Minimum direct gap, density and mean nearest-neighbour distance of crystals of space group P-3m1

The values of minimum direct gap, density and mean nearest-neighbour distance below were calculated, not measured. They cover 7 crystals of space group P-3m1 and were obtained with PBEsol+D3(BJ) in SIESTA 5.4.2. No calculation was needed for the mean atomic mass. The formula gives it.

```
crystal    minimum direct gap (eV)  mean atomic mass (u)  density (g/cm³)  mean nearest-neighbour distance (Å)
SrMg2Bi2                     0.602                   111             6.09                               2.9991
CaMg2Bi2                     0.619                   101             5.92                               2.9629
SrCd2P2                      1.016                    75             5.55                               2.6875
CaCd2P2                      1.135                    65             5.18                               2.6489
MgAl2SiO6                    1.507                    20             3.46                               1.8034
SrMg2Sb2                     1.526                    76             4.41                               2.9338
SrMg2As2                     1.694                    57             3.98                               2.7467
```

Sorting by the density roughly sorts the crystals by the minimum direct gap in reverse. The tendency does not hold for SrMg2Sb2 and MgAl2SiO6. SrMg2Sb2 has a higher density (4.41 g/cm³ vs. 3.46 g/cm³). Its minimum direct gap is nonetheless larger (1.526 eV vs. 1.507 eV). The minimum direct gap ranges from 0.602 eV for SrMg2Bi2 to 1.694 eV for SrMg2As2. In the series SrMg2As2 1.694 eV, SrMg2Sb2 1.526 eV, SrMg2Bi2 0.602 eV, one element moves down a group. The minimum direct gap falls at each step.